# Crystals of space group Pmmm that contain silicon compared by density of states near the Fermi level, lattice parameter a and density

The table lists the density of states near the Fermi level, lattice parameter a and density of 6 crystals of space group Pmmm that contain silicon, calculated with LDA in SIESTA 5.4.2.

\begin{tabular}{lrrr}
\hline
crystal & DOS within 0.2 eV of the Fermi level (states/eV per atom) & a (Å) & density (g/cm³) \\
\hline
Zn3Pt3Si2 & 0.28 & 3.88 & 12.8 \\
HfTi3Si4 & 0.49 & 3.65 & 6.2 \\
Ti3TaSi4 & 0.56 & 3.53 & 6.4 \\
Ti3NbSi4 & 0.57 & 3.53 & 5.1 \\
Ti3MoSi4 & 0.59 & 3.46 & 5.3 \\
Ti3VSi4 & 0.62 & 3.47 & 4.7 \\
\hline
\end{tabular}

The lattice parameter a peaks at 3.88 Å for Zn3Pt3Si2 and bottoms out at 3.46 Å for Ti3MoSi4. A larger lattice parameter a tends to go with a lower density of states near the Fermi level. Ti3VSi4 breaks the pattern relative to Ti3MoSi4. Its lattice parameter a is larger (3.47 Å against 3.46 Å), and still its density of states near the Fermi level is higher (0.62 states/eV per atom against 0.59 states/eV per atom).